## Calculated maximum atomic spin moment and maximum gap near the Fermi level across point defects in crystals that contain aluminium

For 10 point defects in crystals that contain aluminium, the maximum atomic spin moment and maximum gap near the Fermi level listed here were calculated with revPBE, using SIESTA. Structural relaxation preceded these calculations and was done with PBEsol.

| crystal | crystal structure | defect | max. spin moment of an atom (μB) | max. gap near the Fermi level (eV) |
|---|---|---|---|---|
| GaAl3N4 | P3m1 | Fe-doped, cell of 32 atoms | 3.87 | 0.78 |
| Na2AlCoO4 | C2/m | Co vacancy, cell of 31 atoms | 0.82 | 0.65 |
| SrAl4O7 | C2/c | Al vacancy (site 2 of 2), cell of 23 atoms | 0.79 | 3.69 |
| ScAl3O6 | Cm | Al vacancy (site 2 of 3), cell of 29 atoms | 0.60 | 4.01 |
| Al5GaN6 | P31m | 5.56% C | 0.49 | 3.46 |
| Al2GaInO6 | R3 | In vacancy, cell of 39 atoms | 0.46 | 3.07 |
| YAl3O6 | R3 | Al vacancy (site 2 of 3), cell of 39 atoms | 0.39 | 4.83 |
| V2AlAuO7 | C2 | W-doped, cell of 33 atoms | 0.38 | 1.51 |
| Ba2TaAlO6 | P4/mmm | Al vacancy, cell of 39 atoms | 0.35 | 1.10 |
| AlGaCu2O4 | P-3m1 | Cd-doped, cell of 32 atoms | 0.08 | 1.35 |

At the top of the range in maximum atomic spin moment stands Fe-doped GaAl3N4 with 3.87 μB, while Cd-doped AlGaCu2O4, with 0.08 μB, sits at the bottom. Across these crystals, the maximum gap near the Fermi level does not follow the maximum atomic spin moment in any evident way.